**Computed maximum gap near the Fermi level and maximum atomic spin moment for boron-doped crystals**

I calculated the maximum gap near the Fermi level and maximum atomic spin moment of 6 boron-doped crystals with HSE06@PBE, using GPAW, and collect the results in the table below. For the geometries, I used structures relaxed beforehand with a different method, PBEsol.

```json
[
  {"crystal": "ZrHfSi2O8", "crystal structure": "I-4m2", "defect": "B-doped, cell of 48 atoms", "max. gap near the Fermi level (eV)": 5.68, "max. spin moment of an atom (μB)": 0.1},
  {"crystal": "LaCO", "crystal structure": "C2/m", "defect": "B-doped, cell of 24 atoms", "max. gap near the Fermi level (eV)": 1.88, "max. spin moment of an atom (μB)": 0.1},
  {"crystal": "SiO2", "crystal structure": "P4_12_12", "defect": "B-doped, cell of 24 atoms", "max. gap near the Fermi level (eV)": 6.38, "max. spin moment of an atom (μB)": 0.1},
  {"crystal": "GeO2", "crystal structure": "P3_121", "defect": "B-doped, cell of 27 atoms", "max. gap near the Fermi level (eV)": 3.93, "max. spin moment of an atom (μB)": 0.1},
  {"crystal": "Si3GeO8", "crystal structure": "C2", "defect": "B-doped, cell of 24 atoms", "max. gap near the Fermi level (eV)": 5.44, "max. spin moment of an atom (μB)": 0.2},
  {"crystal": "CaSiO3", "crystal structure": "P-1", "defect": "B-doped, cell of 30 atoms", "max. gap near the Fermi level (eV)": 4.45, "max. spin moment of an atom (μB)": 0.3}
]
```

Of the crystals in the table, B-doped SiO2 has the largest maximum gap near the Fermi level, 6.38 eV, and B-doped LaCO has the smallest, 1.88 eV. In this table I find no clear relation between the maximum gap near the Fermi level and the maximum atomic spin moment.